## Computed minimum direct gaps across crystals that contain germanium

Listed below are the minimum direct gaps of 9 crystals that contain germanium. The numbers come from calculations with PBE+D3(BJ) as the method and SIESTA 5.4.2 as the code. Before these calculations, the crystal structures had been relaxed with PBE. The mean atomic mass in the table is not a calculated result but follows directly from the formula.

```
crystal     structure  mean atomic mass (u)  minimum direct gap (eV)
Si2GeN4            Pm                  26.4                    3.518
Na4SiGeO6          Cm                  24.1                    3.515
Si2GeN4            Cc                  26.4                    3.382
Si7GeC8          P3m1                  22.8                    3.337
MgGeO3           C2/c                  29.0                    2.579
Si2Ge3SnN8         Pm                  36.1                    2.070
Ge3N4          P6_3/m                  39.1                    1.902
GeO2           rutile                  34.9                    0.935
Ga4GeS8          C2/m                  46.8                    0.805
```

The largest minimum direct gap in this set belongs to Si2GeN4 (Pm) (3.518 eV) and the smallest to Ga4GeS8 (0.805 eV). As a rule, where the minimum direct gap is larger, the mean atomic mass is lower. Si2GeN4 (Pm) and Si7GeC8 go against this tendency: Si2GeN4 (Pm) has the larger minimum direct gap (3.518 eV against 3.337 eV), yet its mean atomic mass is higher, 26.4 u against 22.8 u. For the 5 crystals that contain silicon, the minimum direct gap averages 3.164 eV. The others average 1.555 eV.